What follows is a table of formation energy and maximum atomic spin moment for 18 crystals that contain oxygen, computed with VASP at the PBE+U level.

| crystal | structure | formation energy (eV/atom) | max. spin moment of an atom (μB) |
|---|---|---|---|
| BaLa3Ni2O8 | Amm2 | -2.86 | 1.7 |
| Ba2V3O9 | P2_1 | -2.84 | 1.0 |
| Ba4CaCr5O15 | P4/m | -2.52 | 2.7 |
| V4AlInO8 | C2/m | -2.49 | 2.4 |
| Sr3CoGe5O14 | P321 | -2.46 | 2.7 |
| Ba3Sr2Mn5O15 | P-3m1 | -2.46 | 3.1 |
| Eu2I2O | Ibam | -2.42 | 6.7 |
| SrCoSn2O6 | C2/c | -2.15 | 2.7 |
| LiMn3O4 | C2/m | -2.05 | 4.6 |
| Cr2SnO5 | Cmc2_1 | -2.01 | 3.0 |
| V2PtO6 | Cmmm | -1.96 | 0.0 |
| VAgGe2O6 | C2/c | -1.93 | 1.9 |
| KCoSn3O8 | Cm | -1.92 | 0.0 |
| CaFe2Sb3O8 | Ama2 | -1.92 | 4.3 |
| NbNiAgO4 | P4_322 | -1.87 | 1.8 |
| CsCrFe4O7 | Cmc2_1 | -1.70 | 4.2 |
| Ni2OF2 | P4_2/nmc | -1.64 | 1.8 |
| K2Co2Ag4O5 | P2_1/c | -0.81 | 2.5 |

Of all entries, K2Co2Ag4O5 has the highest formation energy, at -0.81 eV/atom, while BaLa3Ni2O8 has the lowest formation energy, at -2.86 eV/atom. The formation energies do not follow the maximum atomic spin moments in any clear way across this set. Splitting the table into the 4 crystals that contain barium and all others gives mean formation energies of -2.67 eV/atom and -1.95 eV/atom, respectively.